Using HSE06 in the unnamed code, we calculated the Fermi velocity and shear modulus of 7 crystals with the Heusler structure, which the table below summarizes.

| crystal | mean Fermi velocity (×10⁵ m/s) | shear modulus (GPa) |
|---|---|---|
| TiTaW2 | 6.2 | 60.1 |
| V2CrFe | 4.3 | 142.6 |
| TaW2Mo | 9.5 | 123.7 |
| Al2CuIr | 10.1 | 57.5 |
| Al2NiPt | 10.5 | 50.5 |
| MgScCu2 | 6.0 | 35.9 |
| Al2NiCu | 13.3 | 68.8 |

The highest shear modulus in the set belongs to V2CrFe, at 142.6 GPa, while MgScCu2 has the lowest shear modulus, at 35.9 GPa. No systematic trend connects the Fermi velocity with the shear modulus in the table. Separating the 3 crystals that contain copper from the rest gives a mean shear modulus of 54.1 GPa for this group and 94.2 GPa for the remainder.